### Films with (110) faces: surface energy, work function and density of states near the Fermi level

So far, 11 films with (110) faces have been calculated with PBEsol in Quantum ESPRESSO, and their surface energy, work function and density of states near the Fermi level are listed in the table.

| crystal | crystal structure | film | surface energy (J/m²) | work function (eV) | DOS within 0.2 eV of the Fermi level (states/eV per atom) |
|---|---|---|---|---|---|
| NbWC2(110) | P4/mmm | 8.8 Å | 1.5 | 4.0 | 0.5 |
| BaGe5(110) | Imma | 8.4 Å | 0.7 | 4.0 | 0.3 |
| LiPd(110) | CsCl type | 6.2 Å | 1.2 | 4.0 | 0.4 |
| Ta4SeS(110) | P4mm | 4.7 Å | 1.7 | 4.1 | 0.9 |
| LiAl2Rh(110) | Heusler | 10.6 Å | 1.5 | 4.4 | 0.4 |
| TiZnPd2(110) | P4/mmm | 4.6 Å | 1.4 | 4.5 | 0.7 |
| TiSi(110) | rock salt | 10.7 Å | 2.2 | 4.5 | 0.8 |
| HfRu(110) | CsCl type | 9.1 Å | 2.5 | 4.5 | 0.6 |
| NiCu3Ru(110) | I4mm | 7.1 Å | 2.3 | 4.9 | 1.1 |
| Co2Ni(110) | I4/mmm | 8.6 Å | 2.9 | 4.9 | 1.3 |
| Mn2AlW(110) | Heusler | 6.2 Å | 2.9 | 4.9 | 0.9 |

As a rule, a higher surface energy goes along with a larger work function in this table. Against this trend, Ta4SeS(110) has a higher surface energy than TiZnPd2(110) (1.7 J/m² and 1.4 J/m²), but its work function of 4.1 eV is smaller than the 4.5 eV of TiZnPd2(110).